We look at 7 point defects in crystals that contain carbon. The table gives their density of states near the Fermi level and substitution energy. The values were calculated in GPAW 26.7.0 with r2SCAN.

```
crystal    crystal structure                      defect  DOS within 0.4 eV of the Fermi level (states/eV per atom)  substitution energy (eV)
TaVC                   P-3m1  Mo-doped, cell of 24 atoms                                                       0.40                     0.337
HfWCN                   P3m1  Nb-doped, cell of 36 atoms                                                       0.35                    -0.018
Si7C                      R3  As-doped, cell of 32 atoms                                                       0.17                    -0.907
Ge5C                   I-4m2  Ga-doped, cell of 30 atoms                                                       0.13                    -2.965
Si5C                   I-4m2  As-doped, cell of 30 atoms                                                       0.12                    -1.793
Si2GeC                  P3m1  Ga-doped, cell of 36 atoms                                                       0.12                    -1.441
Si2GeSnC2              I-4m2  Bi-doped, cell of 30 atoms                                                       0.11                     2.460
```

There is no clear connection between the substitution energy and the density of states near the Fermi level in these data.

The energies below are for neutral defects, with atoms exchanged with the pure elements.